**Crystals of space group R3m that contain selenium: density, elastic constant C44, elastic constant C33 and shear modulus**

This table covers 8 crystals of space group R3m that contain selenium. For each crystal it gives the density, elastic constant C44, elastic constant C33 and shear modulus. The values come from calculations with Stillinger-Weber, run in LAMMPS.

| crystal | density (g/cm³) | C44 (GPa) | C33 (GPa) | shear modulus (GPa) |
|---|---|---|---|---|
| Zn3Hg2Se4S | 6.5 | 22 | 98.58 | 26 |
| Cd2Hg6Te6SeS | 7.5 | 16 | 72.84 | 17 |
| ZnHg6Te6Se | 7.9 | 14 | 72.99 | 16 |
| ZnCd3Te3Se | 5.8 | 19 | 79.61 | 22 |
| Cd2Hg3Te2Se3 | 7.2 | 18 | 79.34 | 19 |
| Cd2Hg5Se7 | 7.5 | 20 | 87.00 | 22 |
| Zn5Te2Se3 | 5.4 | 26 | 111.47 | 33 |
| ZnCd3Se3S | 5.4 | 31 | 114.00 | 33 |

5 crystals in the table contain mercury. Their mean shear modulus is 20 GPa. The mean for the other crystals is 29 GPa. As a rule, a higher elastic constant C44 goes with a higher shear modulus in this table.